### Crystals with the cubic perovskite structure and their mean nearest-neighbour distance and band gap

We consider 8 crystals with the cubic perovskite structure. Their mean nearest-neighbour distance and band gap were calculated with SIESTA at the WC level and are listed below. Of the quantities listed, only the mean atomic mass is obtained from the formula rather than from the calculations.

```
crystal  mean atomic mass (u)  mean nearest-neighbour distance (Å)  band gap (eV)
LaCuO3                  50.09                                2.072            0.0
BaTaO3                  73.26                                2.207            0.0
BaPbO3                  78.51                                2.340            0.0
CaNbO3                  36.20                                2.160            0.0
KSnI3                  107.70                                3.345            0.2
RbSnI3                 116.98                                3.350            0.2
CsSnI3                 126.46                                3.355            0.2
SrZrO3                  45.37                                2.239            3.2
```

On the whole, the crystals with the larger mean nearest-neighbour distance are also those with the higher mean atomic mass. CaNbO3 and LaCuO3 form an exception: with mean nearest-neighbour distance values of 2.160 Å and 2.072 Å, the mean atomic mass of CaNbO3 (36.20 u) is lower than that of LaCuO3 (50.09 u). The mean nearest-neighbour distance increases at every step of the series KSnI3 3.345 Å, RbSnI3 3.350 Å, CsSnI3 3.355 Å, in which one element is replaced by the next one down its group. The largest mean nearest-neighbour distance is found for CsSnI3 and the smallest for LaCuO3. Measured band gaps are usually larger than those calculated with WC.